**Volume per atom and density in crystals of space group R3m**

I ran Stillinger-Weber calculations in LAMMPS 22 Jul 2025 for 16 crystals of space group R3m, and the table collects the resulting volume per atom and density. Unlike the other values, the mean atomic mass comes straight from the chemical formula.

| crystal | volume per atom (Å³) | mean atomic mass (u) | density (g/cm³) |
|---|---|---|---|
| CdHg4S5 | 25.1 | 107.5 | 7.121 |
| Zn4CdTeS4 | 22.6 | 63.0 | 4.621 |
| ZnCd4Te3Se2 | 30.3 | 105.6 | 5.792 |
| Cd7SeS6 | 25.2 | 75.6 | 4.976 |
| Cd5Te2Se2S | 29.5 | 100.7 | 5.677 |
| Zn5CdS6 | 20.6 | 52.6 | 4.250 |
| Cd5TeS4 | 26.5 | 81.8 | 5.133 |
| Zn7Te5Se2 | 26.7 | 89.5 | 5.563 |
| Hg2TeSe | 30.8 | 151.9 | 8.182 |
| Zn2Hg6Te6SeS | 30.4 | 138.2 | 7.557 |
| Zn4TeSeS2 | 22.9 | 66.5 | 4.821 |
| Zn2Hg2TeSe2S | 25.8 | 106.2 | 6.837 |
| Zn4Te3Se | 26.9 | 90.4 | 5.575 |
| Zn3Cd5Se7S | 25.4 | 83.9 | 5.498 |
| Zn2CdHgTe4 | 31.0 | 119.3 | 6.398 |
| CdTe | 34.0 | 120.0 | 5.864 |

Crystals with a higher mean atomic mass mostly turn out to have a higher density as well. The rule does not hold for CdTe compared with CdHg4S5. Its mean atomic mass is higher (120.0 u versus 107.5 u), but its density is lower (5.864 g/cm³ versus 7.121 g/cm³). The lower density of CdTe compared with CdHg4S5 comes down to volume alone. Its atoms are heavier, but they also take up more room, 34.0 Å³ per atom against 25.1 Å³. Dividing mean atomic mass by volume per atom gives the density, and the larger volume tips the balance.